Computed mean nearest-neighbour distance, formation energy, density and elastic constant C11, crystals of space group P3m1

For 8 crystals of space group P3m1 I calculated the mean nearest-neighbour distance, formation energy, density and elastic constant C11 with PBE, using GPAW. The results are in the table.

```
crystal	mean nearest-neighbour distance (Å)	formation energy (eV/atom)	density (g/cm³)	C11 (GPa)
Ga2BP3	2.1862	-0.1728	3.7	164
ScAlN2	1.9547	-1.4081	3.3	263
Si5Sn	2.4027	0.1073	3.1	148
GaB2P3	2.0352	-0.1637	3.5	215
SnPb2SeS2	2.9655	-0.5030	6.9	78
InCuTe2	2.6696	-0.2297	5.8	65
Zn5CdSeS5	2.3798	-0.7577	4.3	103
SiGe	2.4095	0.0319	3.8	155
```

Sorting by elastic constant C11 roughly reverses the order by mean nearest-neighbour distance, since higher elastic constants C11 tend to come with smaller mean nearest-neighbour distances. I note SiGe against Zn5CdSeS5 as an exception: the elastic constant C11 is 155 GPa vs. 103 GPa, so the elastic constant C11 of SiGe is higher, while its mean nearest-neighbour distance, 2.4095 Å, is larger than the 2.3798 Å I get for Zn5CdSeS5. I get the highest elastic constant C11 for ScAlN2, at 263 GPa, and the lowest elastic constant C11 for InCuTe2, at 65 GPa.